Minimum direct gap and effective hole mass of sheets that contain germanium

In the table below, 8 sheets that contain germanium are listed together with their minimum direct gap and effective hole mass, which were calculated with PBEsol using GPAW.

| crystal | minimum direct gap (eV) | hole mass (mₑ) |
|---|---|---|
| Ge4TeSe3 | 0.80 | 0.1 |
| Ge5SnTe3Se3 | 0.72 | 0.2 |
| GeSnPCl | 1.27 | 0.3 |
| Ge4SeS7 | 0.57 | 0.3 |
| Ge2Bi2Te5 | 0.92 | 0.5 |
| GeSnS4 | 1.12 | 0.5 |
| Ge5SnSe3O3 | 1.71 | 0.7 |
| GeO | 2.09 | 2.1 |

The effective hole mass ranges from 0.1 mₑ for Ge4TeSe3 to 2.1 mₑ for GeO. As a rule, the crystals with the larger effective hole mass are also those with the larger minimum direct gap. Ge4SeS7 and Ge4TeSe3 run against this tendency. Although Ge4SeS7 has the larger effective hole mass (0.3 mₑ, compared with 0.1 mₑ for Ge4TeSe3), its minimum direct gap of 0.57 eV is smaller than the 0.80 eV of Ge4TeSe3.